# Net spin moment per atom and density of crystals that contain cobalt, calculated values

Calculated net spin moment per atom and density of 15 crystals that contain cobalt are collected in the table. All values were obtained with AM05 in SIESTA 5.4.2.

```
crystal       structure  net moment per atom (μB)  density (g/cm³)
KCoF3            P4/mmm                     0.000             3.85
Al6CoNi3Rh2        Pmm2                     0.026             6.83
Ti2CoCu            P4mm                     0.098             6.82
CaCoNiP2          I-4m2                     0.108             5.33
CaCoNiSb2         I-4m2                     0.124             6.74
SrCo2As2         I4/mmm                     0.189             6.70
AlCoRh             P3m1                     0.332             8.35
GaCo3N            Pm-3m                     0.439             8.54
LiCoF4           P2_1/c                     0.667             3.58
CoNiCu               C2                     0.719             9.48
CoNi          CsCl type                     1.141             9.23
MnCo2Si         Heusler                     1.248             7.76
Co3Au        Cu3Au type                     1.260            12.88
Fe4Co3Ni         P4/mmm                     2.095             8.68
FeCo          CsCl type                     2.203             8.72
```

Values of the net spin moment per atom lie between 0.000 μB, for KCoF3, and 2.203 μB, for FeCo. Where the net spin moment per atom is larger, the density is usually higher too. The trend does not hold for LiCoF4 and Al6CoNi3Rh2. Although the net spin moment per atom of LiCoF4 is larger (0.667 μB compared with 0.026 μB), its density is lower, at 3.58 g/cm³ against 6.83 g/cm³. The comparison of Fe4Co3Ni with CoNiCu gives another counterexample. Of the two, Fe4Co3Ni has the larger net spin moment per atom, 2.095 μB against 0.719 μB. Its density, however, is lower than that of CoNiCu, 8.68 g/cm³ against 9.48 g/cm³. MnCo2Si and Co3Au are close in net spin moment per atom (1.248 μB versus 1.260 μB) but differ clearly in density (7.76 g/cm³ versus 12.88 g/cm³).